## Electron affinity and band gap calculated for films that contain tin

For 17 films that contain tin, the electron affinity and band gap were calculated with PBE using CP2K and are given below.

| crystal | crystal structure | film | electron affinity (eV) | band gap (eV) |
|---|---|---|---|---|
| Ca3Sn2Br10(001) | – | 11 Å, Sn at the surface | 3.525 | 2.839 |
| SnSiO4(110) | C222_1 | 10.5 Å | 6.151 | 2.373 |
| BaSn2PbO6(100) | I-42m | 5.8 Å | 2.963 | 1.922 |
| BaSnS2(010) | – | 12 Å, Ba at the surface | 1.962 | 1.824 |
| SnO2(0001) | P3_121 | 10.6 Å | 5.815 | 1.728 |
| CdGeSnO4(010) | – | 10 Å, Ge at the surface | 4.673 | 1.462 |
| HfSnO4(100) | Cmmm | 13.4 Å | 6.267 | 1.207 |
| ZnSnAsP(11-20) | R3m | 4.1 Å | 4.275 | 1.187 |
| CdSnTe3(11-20) | R3m | 4.4 Å | 3.981 | 1.055 |
| SnPb4Se5(11-20) | R-3m | 8.7 Å | 3.635 | 0.932 |
| Si2Sn(100) | C2/m | 12.3 Å, H-capped | 3.807 | 0.670 |
| Sn4PbTe4Se(100) | I4mm | 9.0 Å | 3.980 | 0.565 |
| KSn2AsBr2(11-20) | P-6m2 | 8.3 Å | 3.717 | 0.528 |
| Sn2Pb3S5(001) | – | 15 Å, Sn at the surface | 3.926 | 0.485 |
| SnTe(001) | rock salt | 16.0 Å | 3.927 | 0.429 |
| Sn3Te2(010) | P2_1/m | 4.0 Å | 4.321 | 0.283 |
| Ba2Sn(010) | Pnma | 11.4 Å | 2.066 | 0.205 |

A plot of the band gap against the electron affinity would show no clear trend for this set.